**Volume per atom, formation energy and density for a set of crystals that contain chromium**

Using r2SCAN in GPAW 26.7.0, we obtained the volume per atom, formation energy and density of 11 crystals that contain chromium. The table shows them. The mean atomic mass follows directly from the composition. It is not computed.

| crystal | structure | mean atomic mass (u) | volume per atom (Å³) | formation energy (eV/atom) | density (g/cm³) |
|---|---|---|---|---|---|
| Ta3Cr5 | P4/mmm | 100.4 | 13.912 | 0.173 | 11.978 |
| Cr2Al2C3 | C2/m | 27.7 | 10.377 | 0.157 | 4.434 |
| HfNbCr2Mo4 | P4/mmm | 94.9 | 15.393 | 0.156 | 10.238 |
| V3Cr5 | P4/mmm | 51.6 | 12.027 | 0.089 | 7.124 |
| CrMoSiC | R3m | 47.0 | 11.691 | -0.023 | 6.677 |
| VCr5Si2 | P-4m2 | 45.9 | 11.523 | -0.221 | 6.612 |
| Cr3W2N5 | P-6m2 | 59.4 | 9.004 | -0.334 | 10.949 |
| NbCrC | P4/nmm | 52.3 | 11.552 | -0.365 | 7.518 |
| V5CrSi2 | P-4m2 | 45.4 | 12.641 | -0.457 | 5.958 |
| MgCrN2 | P6_3/mmc | 26.1 | 8.572 | -0.789 | 5.052 |
| CrMoO6 | P4/mmm | 30.5 | 12.595 | -1.536 | 4.020 |

The density is highest for Ta3Cr5, at 11.978 g/cm³, and lowest for CrMoO6, at 4.020 g/cm³. Crystals with a higher mean atomic mass tend to have a higher density.

Compare CrMoO6 with MgCrN2. The mean atomic mass of CrMoO6 is higher, at 30.5 u against 26.1 u. But its density is lower, at 4.020 g/cm³ against 5.052 g/cm³. More space per atom makes CrMoO6 less dense than MgCrN2. The volume per atom is 12.595 Å³ for CrMoO6 and 8.572 Å³ for MgCrN2. This more than offsets the heavier atoms of CrMoO6.